The numbers below are calculated, not measured. They give shear modulus, band gap and bulk modulus for 6 crystals of space group Pmmn, from PBEsol runs in the unnamed plane-wave code.

```
crystal  shear modulus (GPa)  band gap (eV)  bulk modulus (GPa)
RuC2                    86.9           0.00                 182
V2O5                    30.6           1.82                  57
VNi4Mo                 105.3           0.00                 249
Ta2O5                   58.9           2.27                 216
ScZrN2                 179.3           0.00                 242
Nb2O5                   54.3           2.19                 163
```

Crystals with a higher shear modulus mostly have a smaller band gap. It's a tendency, not a rule. Ta2O5 and V2O5 go against this. Ta2O5 has the higher shear modulus of the two (58.9 GPa against 30.6 GPa), but its band gap is larger: 2.27 eV against 1.82 eV. The 3 crystals that contain oxygen have a mean band gap of 2.09 eV. The others average 0.00 eV. With PBEsol, band gaps usually come out smaller than the measured values.